The mean nearest-neighbour distance and band gap reported here for 9 sheets that contain phosphorus are calculated values. They were obtained with SIESTA 5.4.2, using PBEsol+D3.

| crystal | form | mean nearest-neighbour distance (Å) | band gap (eV) |
|---|---|---|---|
| SiP | single layer | 2.2776 | 1.81 |
| Si5GeP6 | single layer | 2.2842 | 1.76 |
| Si2GeP3 | single layer | 2.2894 | 1.73 |
| GeP | single layer | 2.3573 | 1.66 |
| SiGe5P6 | single layer | 2.3372 | 1.59 |
| SrPbPBr | single layer | 2.8923 | 1.51 |
| SrPbPI | single layer | 2.9714 | 1.23 |
| AgBiPCl | 3 layers | 2.6684 | 0.00 |
| Cd2PCl | 2 layers | 2.5214 | 0.00 |

Where the band gap is larger, the mean nearest-neighbour distance is mostly smaller. Counter to this tendency, the mean nearest-neighbour distance of SrPbPBr (2.8923 Å) is larger than that of Cd2PCl (2.5214 Å), even though the band gap of SrPbPBr is larger (1.51 eV vs 0.00 eV). The mean band gap amounts to 1.72 eV for the 4 crystals that contain silicon and to 0.88 eV for all other crystals in the table.